## Work function, density of states near the Fermi level, surface energy and mean nearest-neighbour distance, films that contain tantalum

This table gives 18 films that contain tantalum with their work function, density of states near the Fermi level, surface energy and mean nearest-neighbour distance, calculated in GPAW with PBEsol.

```
crystal,crystal structure,film,work function (eV),DOS within 0.2 eV of the Fermi level (states/eV per atom),surface energy (J/m²),mean nearest-neighbour distance (Å)
TaNbAl6(010),C2/m,7.7 Å,4.4,0.572,2.19,2.69
TaNb(010),Cmmm,11.6 Å,4.7,1.375,2.47,2.78
TiTaC2(10-10),R-3m,3.6 Å,3.7,0.377,3.27,2.06
TaWMo(110),I4mm,11.2 Å,4.7,0.714,3.27,2.68
TiTaSi2Ge2(110),F222,8.5 Å,4.3,0.611,2.34,2.54
TaMoSi2Ge2(100),C2/m,8.1 Å,4.2,0.598,1.90,2.58
Ta2NbSi3Ge3(001),C2,6.7 Å,4.3,0.770,2.32,2.61
TaSiC2(11-20),P6_3mc,4.8 Å,4.3,0.305,2.01,1.88
HfTaO4(101),P4/mmm,8.6 Å,3.3,0.694,1.08,2.11
TaAlGa2(100),I-4m2,5.7 Å,4.6,0.724,1.97,2.69
TaW(110),Cmme,5.2 Å,4.2,1.220,3.44,2.58
TaNbP2(010),Pmm2,14.9 Å,4.8,0.395,3.08,2.48
ZrTa2Ga9(100),C2/m,6.9 Å,4.4,0.633,1.52,2.61
TaMo(100),Cmmm,8.0 Å,4.0,1.115,3.47,2.65
ZrTa2C3(10-10),P-3m1,5.5 Å,4.6,0.547,4.02,2.04
HfTaSi2(11-20),R-3m,7.3 Å,4.5,0.539,2.02,2.53
TaSi3C4(11-20),P3m1,7.8 Å,4.3,0.166,2.39,1.87
TiTa2(0001),P-3m1,5.7 Å,3.9,1.369,2.84,2.68
```

On the whole, mean nearest-neighbour distance follows density of states near the Fermi level: the higher the density of states near the Fermi level, the larger the mean nearest-neighbour distance, with exceptions. One exception: the density of states near the Fermi level of TaW(110) is higher than that of TaNbAl6(010), 1.220 states/eV per atom against 0.572 states/eV per atom, yet its mean nearest-neighbour distance, 2.58 Å, is smaller than 2.69 Å. With density of states near the Fermi level at 0.547 states/eV per atom for ZrTa2C3(10-10) and 0.539 states/eV per atom for HfTaSi2(11-20), mean nearest-neighbour distance still separates them: 2.04 Å and 2.53 Å.